Table of density and mean nearest-neighbour distance for crystals of three elements

We calculate the density and mean nearest-neighbour distance of 13 crystals of three elements with PET-OMat-S+D3(BJ), using UPET, and collect the results in the table below. The formula gives the mean atomic mass, so no calculation enters it.

| crystal | structure | density (g/cm³) | mean atomic mass (u) | mean nearest-neighbour distance (Å) |
|---|---|---|---|---|
| NaScTe2 | I4/mcm | 4.6 | 80.8 | 2.97 |
| Bi2Se2S | P2/m | 7.4 | 121.6 | 2.83 |
| HgSnSe2 | Cm | 7.4 | 119.3 | 2.66 |
| Sn4Se5S3 | Cm | 5.4 | 80.5 | 2.65 |
| W3MoSe8 | Imm2 | 8.9 | 106.6 | 2.53 |
| Al3In2As5 | I-4m2 | 4.6 | 68.5 | 2.50 |
| Al7GaAs8 | P-4m2 | 3.9 | 53.6 | 2.45 |
| ZrIN | R-3m | 6.2 | 77.4 | 2.45 |
| Mo2SeS3 | Pm | 5.6 | 61.2 | 2.42 |
| GaInP2 | Pmn2_1 | 4.5 | 61.6 | 2.40 |
| ZrBrN | R-3m | 5.5 | 61.7 | 2.39 |
| ZnAl2S4 | spinel | 3.3 | 35.4 | 2.34 |
| GeSeS | I2_12_12_1 | 4.1 | 61.2 | 2.29 |

For density, the values run between 3.3 g/cm³ for ZnAl2S4 and 8.9 g/cm³ for W3MoSe8. Most crystals that have a higher mean atomic mass also show a higher density.

The tendency does not hold for NaScTe2 and Mo2SeS3. With 80.8 u against 61.2 u, NaScTe2 has the higher mean atomic mass, yet its density (4.6 g/cm³) is lower than that of Mo2SeS3 (5.6 g/cm³). A larger volume per atom explains why NaScTe2 falls behind Mo2SeS3 in density despite heavier atoms. The volumes per atom are 29.06 Å³ for NaScTe2 and 18.00 Å³ for Mo2SeS3. A mean density of 3.9 g/cm³ holds for the 3 crystals that contain aluminium, against 6.0 g/cm³ for the remaining ones.